Here are 13 films that contain antimony. The columns show density of states near the Fermi level, surface energy, work function and mean nearest-neighbour distance. These are calculated values. The method is PBEsol, and the program is the unnamed code.

```
crystal	crystal structure	film	DOS within 0.2 eV of the Fermi level (states/eV per atom)	surface energy (J/m²)	work function (eV)	mean nearest-neighbour distance (Å)
LaScSb(100)	I4/mmm	9.0 Å	1.523	1.09	3.27	3.085
ThSb2(100)	P4/nmm	4.4 Å	0.532	0.97	4.88	2.991
Zr2Sb(100)	I4/mmm	8.2 Å	1.100	1.66	3.77	2.908
Ba2SrPt3Sb3(10-10)	R32	6.8 Å	0.423	0.77	3.19	2.782
InAu3BiSb(010)	P2_1/m	8.2 Å	0.343	0.49	4.07	2.779
InBiSbAs(11-20)	R3m	8.2 Å	0.370	0.40	4.07	2.770
Pt2Bi3Sb(0001)	R-3	11.9 Å	0.613	1.04	4.14	2.734
Ti5AlSb2(101)	I4/mcm	4.6 Å	1.453	1.67	4.01	2.681
GaPd2Sb(100)	Pmn2_1	7.4 Å	0.444	1.15	4.63	2.517
NiSb2(010)	Pnnm	9.4 Å	0.531	0.94	4.59	2.481
V2SbTeS(010)	P2_1/m	9.9 Å	0.696	1.04	4.58	2.417
Ni2SbAs(11-20)	P-6m2	9.4 Å	0.621	1.11	4.76	2.394
CoSbS(100)	Pmn2_1	5.4 Å	0.886	1.30	4.83	2.198
```

The surface energy and the density of states near the Fermi level tend to rise together. A higher surface energy usually comes with a higher density of states near the Fermi level. Some crystals may not follow. Not every pair fits. GaPd2Sb(100) has the higher surface energy, 1.15 J/m² compared with 1.04 J/m² for V2SbTeS(010). Its density of states near the Fermi level, 0.444 states/eV per atom, is lower than the 0.696 states/eV per atom of V2SbTeS(010).

Split the table into two groups. The 3 crystals that contain bismuth have a mean density of states near the Fermi level of 0.442 states/eV per atom. The rest average 0.821 states/eV per atom. Among these crystals, LaScSb(100) has the highest density of states near the Fermi level. InAu3BiSb(010) has the lowest one.